Point defects in crystals that contain arsenic: calculated distance to the site's neighbours and change in volume per atom

The table below lists the distance to the site's neighbours and change in volume per atom of 13 point defects in crystals that contain arsenic, calculated with PBEsol in VASP 6.6.1.

```
crystal      crystal structure                                                               defect  mean distance to neighbours (Å)  change in volume (%)
Ga4SbAs2P                 P3m1                                            C-doped, cell of 32 atoms                            2.072                -3.471
Al4BSbAs4                   Cm                                                               25% Zn                            2.439                -1.842
InAs                  wurtzite    C-doped, −2% biaxial strain in the (0001) plane, cell of 36 atoms                            2.207                -1.675
AlInSbAs                   R3m                                           Cd-doped, cell of 32 atoms                            2.693                -0.632
GaTlAsP                   Pmm2                                                             12.5% Si                            2.352                 0.239
Ga2In2SbAs3                R3m                                           Hg-doped, cell of 32 atoms                            2.611                 0.711
Al3Sb2As                  P3m1                                                             12.5% Te                            2.756                 1.345
In2AsP                      Cm                  11.1% Se, −1.5% biaxial strain in the (10-10) plane                            2.726                 1.348
In5As4P                    R3m                                           Sb-doped, cell of 30 atoms                            2.776                 1.422
K2NaGaAs2                 C2/c                                           Hg-doped, cell of 24 atoms                            2.732                 1.423
AlAs                      Imm2  Pb-doped, −1.5% biaxial strain in the (110) plane, cell of 32 atoms                            2.733                 1.773
YCuAsP                  P4/nmm                                                             12.5% Pb                            2.939                 1.931
In5As2P3                    Cm                                                             16.7% Sn                            2.753                 3.115
```

- Among these crystals, In5As2P3 with 16.7% Sn has the largest change in volume per atom, at 3.115 %, and C-doped Ga4SbAs2P the smallest, at -3.471 %.
- The change in volume per atom and the distance to the site's neighbours tend to rise together: where the change in volume per atom is larger, the distance to the site's neighbours is mostly larger too.
- Hg-doped K2NaGaAs2 and Al3Sb2As with 12.5% Te run against this tendency. Hg-doped K2NaGaAs2 has the larger change in volume per atom of the two (1.423 % and 1.345 %), while its distance to the site's neighbours is smaller (2.732 Å and 2.756 Å).
- The 5 crystals that contain antimony have a mean change in volume per atom of -0.778 %, while the others average 1.197 %.